The electron mean free path at 300 K and transverse speed of sound of 12 crystals that contain copper were calculated with PBEsol in the unnamed code, and the results are collected in the following table.

| crystal | electron mean free path at 300 K (nm) | transverse speed of sound (km/s) |
|---|---|---|
| Al4CuIr5 (P4/mmm) | 35 | 3.01 |
| GaCu7 (Fm-3m) | 24 | 2.60 |
| Al2CuRu (P4/mmm) | 15 | 3.62 |
| NiCu2Pt (P4/mmm) | 13 | 2.31 |
| Al2CoCu (Heusler) | 11 | 3.40 |
| GaNiCu (P3m1) | 10 | 2.29 |
| CuRu3 (P-6m2) | 7 | 3.40 |
| Al4CuRh (I422) | 7 | 2.70 |
| BaGa3Cu (I4mm) | 6 | 2.27 |
| AlCu2Mo3 (P4/mmm) | 6 | 2.57 |
| Ti2GaCu (P4/mmm) | 5 | 3.02 |
| Ti2AlCu (P4mm) | 3 | 3.48 |

Electron mean free path at 300 K and transverse speed of sound do not appear to be related in any clear way here. Al4CuIr5 and Ti2AlCu mark the two ends of the electron mean free path at 300 K range, at 35 nm and 3 nm respectively.